### Crystals that contain indium: band gaps

We used FLEUR with PBEsol to calculate the band gaps of 13 crystals that contain indium. The table shows the values. Structural relaxation had been done with r2SCAN before these calculations. The column for mean atomic mass is derived from the formula alone.

```
crystal             mean atomic mass (u)  band gap (eV)
Zn3AlInO6 (R3m)                    39.45           1.33
Y2ScIn3N6 (C2)                     54.27           1.28
YSc2InN4 (C2/m)                    43.71           0.87
Y2ScInN4 (I-4m2)                   49.20           0.76
Lu2ScInN4 (I-4m2)                  70.72           0.59
Sc3In2N5 (I4/mmm)                  43.45           0.41
YIn5N6 (P-3m1)                     62.25           0.35
YIn4N5 (I4/mmm)                    61.82           0.00
MgIn3 (Cu3Au type)                 92.19           0.00
HfInN2 (P4/mmm)                    80.33           0.00
In4CuPd (P4/mmm)                  104.87           0.00
In2SbAs (P3m1)                    106.58           0.00
InRuPb (Imma)                     141.03           0.00
```

- Where the band gap is larger, the mean atomic mass is usually lower.
- For Y2ScIn3N6 and Sc3In2N5 the order is not as expected. Y2ScIn3N6 has a larger band gap (1.28 eV against 0.41 eV) and a higher mean atomic mass (54.27 u against 43.45 u).
- A second deviation occurs for Lu2ScInN4 and YIn4N5. Although the band gap of Lu2ScInN4 is larger (0.59 eV against 0.00 eV), its mean atomic mass is higher (70.72 u against 61.82 u).
- For the 5 crystals that contain scandium, the mean band gap is 0.78 eV, against 0.21 eV for the rest.